# Mean nearest-neighbour distance and density for crystals of two elements, as calculated

The following table holds 10 crystals of two elements. For each of them the mean nearest-neighbour distance and density were calculated with PBE, and the program used was CP2K.

```
crystal  structure  mean nearest-neighbour distance (Å)  density (g/cm³)
Si5C2          R3m                                2.022             2.58
TiSi      P6_3/mmc                                2.477             3.05
Sn15C         Amm2                                2.722             5.46
MgRh     CsCl type                                2.707             6.92
ZrO      rock salt                                2.305             7.27
NbGe2       P6_222                                2.700             7.90
Ni2H          R-3m                                1.832             8.26
PtAs2         Pnnm                                2.492             9.87
Hf6C5         C2/m                                2.243            12.51
WC       rock salt                                2.183            15.62
```

The density is highest for WC, at 15.62 g/cm³, and lowest for Si5C2, at 2.58 g/cm³. For these crystals, the density does not rise or fall in any regular way with the mean nearest-neighbour distance.